Electron affinity, ionisation energy and minimum direct gap of films that contain germanium from calculation

Calculations with r2SCAN in VASP 6.6.1 supply the electron affinity, ionisation energy and minimum direct gap of the 11 films that contain germanium gathered in the following table. The structures used here had been relaxed beforehand with PBE.

\begin{tabular}{lrrrrr}
\hline
crystal & crystal structure & film & electron affinity (eV) & ionisation energy (eV) & minimum direct gap (eV) \\
\hline
Si2GeSnC2(100) & I-4m2 & 3.5 Å & 3.6 & 3.928 & 0.281 \\
Ge5Se2O8(001) & – & 9 Å, Se at the surface & 5.1 & 6.628 & 1.585 \\
GeO2(10-11) & P3\_221 & 10.5 Å & 6.6 & 7.952 & 1.458 \\
SiGe2Sn3C6(010) & Cm & 15.3 Å & 4.5 & 5.142 & 0.808 \\
Sc2GeTe2Se2(100) & Imm2 & 8.6 Å & 4.0 & 4.728 & 0.692 \\
ZrGeO4(100) & Cmmm & 13.2 Å & 6.6 & 8.115 & 1.538 \\
Ge2SnTe3(010) & Cm & 4.3 Å & 4.1 & 4.781 & 0.812 \\
Ge3Br(0001) & – & 10 Å, H-capped, Br at the surface & 5.4 & 5.644 & 0.203 \\
HfGeO4(001) & I4\_1/a & 7.9 Å & 3.9 & 7.907 & 4.256 \\
HfGeTe4(110) & Cmc2\_1 & 11.5 Å & 4.3 & 4.930 & 0.699 \\
Ge2N2O(110) & – & 9 Å, N at the surface & 5.0 & 7.123 & 2.258 \\
\hline
\end{tabular}

- Broadly, the minimum direct gap and the ionisation energy move in the same direction: the larger the one, the higher the other, with some exceptions.
- An exception appears with Ge2SnTe3(010) and Ge3Br(0001). Although Ge2SnTe3(010) has the larger minimum direct gap (0.812 eV against 0.203 eV), its ionisation energy of 4.781 eV is lower than the 5.644 eV of Ge3Br(0001).
- For the 5 crystals that contain oxygen, the minimum direct gap averages 2.219 eV, whereas the other crystals average 0.583 eV.